In the table that follows, 11 crystals of two elements are listed together with their band gaps. These values were not measured but calculated, with LDA in VASP. The calculations started from structures that had already been relaxed with r2SCAN+rVV10. No calculation was needed for the mean atomic mass, which was obtained from the formula of each crystal.

| crystal | structure | band gap (eV) | mean atomic mass (u) |
|---|---|---|---|
| As2Se3 | Pnma | 0.61 | 77.4 |
| Ga2Se3 | Pnma | 0.94 | 75.3 |
| WS2 | P6_3/mmc | 0.98 | 82.7 |
| Sb2Se3 | Pnma | 0.77 | 96.1 |
| WTe2 | P6_3/mmc | 0.85 | 146.3 |
| Si2Te | Cmcm | 0.00 | 61.3 |
| WSe2 | P6_3/mmc | 0.95 | 113.9 |
| Sn3Te4 | R-3m | 0.00 | 123.8 |
| Si7C9 | Pmm2 | 0.00 | 19.0 |
| Pt3Te4 | R-3m | 0.00 | 156.5 |
| ZnS | Cmcm | 0.15 | 48.7 |

The band gap decreased step by step along the series WS2 0.98 eV, WSe2 0.95 eV, WTe2 0.85 eV, in which one element moved down its group and nothing else changed. Across these crystals, the mean atomic mass did not follow the band gap in any recognisable way. For the 3 crystals that contain tungsten, the mean band gap was 0.93 eV. For the rest of the table it was 0.31 eV.